Calculations with PBEsol in VASP 6.6.1 give the bulk modulus, shear modulus, mean nearest-neighbour distance and Debye temperature of the 15 crystals of space group R-3 shown in the table.

```
crystal    bulk modulus (GPa)  shear modulus (GPa)  mean nearest-neighbour distance (Å)  elastic Debye temperature (K)
Si3GeO8                308.69               199.92                                 1.81                         1043.8
Pd2PtTe6                69.24                33.27                                 2.69                          221.3
CdPdF6                  29.84                16.65                                 1.96                          251.0
La2HfPbO6               97.65                45.57                                 2.18                          316.9
CdSnO3                 144.41                45.38                                 2.09                          359.8
ScAlGa2O6              181.53               100.01                                 1.92                          683.5
Na2NbSbO6              146.88                69.38                                 2.05                          542.2
LiBiH6                  19.59                12.45                                 1.92                          250.9
GaInF6                  27.72                30.36                                 1.92                          350.1
NaPF6                    9.46                 9.11                                 1.71                          256.6
RbAlC2O6                64.78                35.04                                 1.51                          478.7
MgPdF6                  35.44                29.69                                 1.92                          379.5
Hf3GeO8                258.46               102.44                                 1.97                          495.8
RbPF6                   14.59                 7.85                                 1.80                          209.6
ZrSn3O8                219.08               102.71                                 2.08                          565.6
```

As a rule, though not without exception, a crystal with a higher bulk modulus also has a higher shear modulus. Compare Pd2PtTe6 and RbAlC2O6: the bulk modulus is 69.24 GPa for Pd2PtTe6 and 64.78 GPa for RbAlC2O6, so Pd2PtTe6 has the higher bulk modulus. Its shear modulus, however, is lower: 33.27 GPa against 35.04 GPa.

Split the table into the 8 crystals that contain oxygen and the rest. The mean bulk modulus is 177.69 GPa for the first group and 29.41 GPa for the second. Reading down the bulk modulus column, the highest value is that of Si3GeO8, 308.69 GPa, and the lowest value is that of NaPF6, 9.46 GPa.